Minimum direct gaps of crystals of four elements: calculated values

The minimum direct gaps of 15 crystals of four elements were obtained from r2SCAN+D3(BJ) calculations performed with the unnamed plane-wave code and are collected in the table. All structures had been relaxed previously, using r2SCAN. Unlike the other quantities, the mean atomic mass follows from the composition alone and was not obtained from the calculations.

```
crystal	structure	mean atomic mass (u)	minimum direct gap (eV)
MgZn2Cd2Te5	R3m	102	1.3
MgCd4Te4S	Cm	102	1.4
Mg4CdTe4Se	R-3m	80	0.9
ZnCdSeS	R3m	72	1.1
Zn2CdSe2S	P3m1	72	1.7
Ga3In4AsP6	Cm	66	1.2
LiGaSiSe4	I-4	60	3.2
Cs2YAgF6	Fm-3m	58	4.1
La3Ge2N3O4	I-4m2	56	1.5
KScHf2O6	Amm2	54	4.2
Sr2HfSiO6	Fm-3m	48	4.9
Sr2GaSbO6	I4/m	46	2.2
BaLi2GeS4	I-42m	44	2.6
ZrHfTi2O8	Pmm2	41	2.7
ZrHfSi2O8	C2/m	38	3.2
```

The largest minimum direct gap in the table is found for Sr2HfSiO6 (4.9 eV), and the smallest for Mg4CdTe4Se (0.9 eV). The mean atomic mass and the minimum direct gap are found to change in opposite directions in most cases. Cs2YAgF6 goes against this: its mean atomic mass is higher than that of Sr2GaSbO6 (58 u against 46 u), yet its minimum direct gap is larger (4.1 eV against 2.2 eV). A mean minimum direct gap of 3.8 eV is obtained for the 4 crystals that contain hafnium, compared with 1.9 eV for the rest.